Record of density of states near the Fermi level, surface energy, work function and mean nearest-neighbour distance for films with (0001) faces

The table below lists the density of states near the Fermi level, surface energy, work function and mean nearest-neighbour distance of 8 films with (0001) faces, all calculated with LDA in Quantum ESPRESSO.

```
crystal       crystal structure    film  DOS within 0.2 eV of the Fermi level (states/eV per atom)  surface energy (J/m²)  work function (eV)  mean nearest-neighbour distance (Å)
LiHg3(0001)            P6_3/mmc   9.4 Å                                                        0.3                  0.619                4.35                               2.9294
Mo2P2O(0001)               R-3m  12.4 Å                                                        0.8                  1.087                5.04                               2.0408
AlCoW(0001)              P3_112   8.5 Å                                                        0.7                  2.107                4.80                               2.4680
Ti2O3(0001)                R-3c  11.5 Å                                                        0.8                  2.108                3.42                               1.9259
Ti(0001)                    hcp   6.8 Å                                                        2.0                  2.281                4.73                               2.7308
Ru3Mo(0001)            P6_3/mmc  12.9 Å                                                        0.9                  2.927                5.02                               2.5615
Ru(0001)                    hcp   8.6 Å                                                        1.2                  3.223                5.41                               2.5569
MnW3(0001)                 R-3m   4.5 Å                                                        0.9                  3.577                4.29                               2.4130
```

LiHg3(0001) came out with the largest mean nearest-neighbour distance (2.9294 Å), while Ti2O3(0001) had the smallest mean nearest-neighbour distance (1.9259 Å). No clear relation between the mean nearest-neighbour distance and the work function was seen in this table.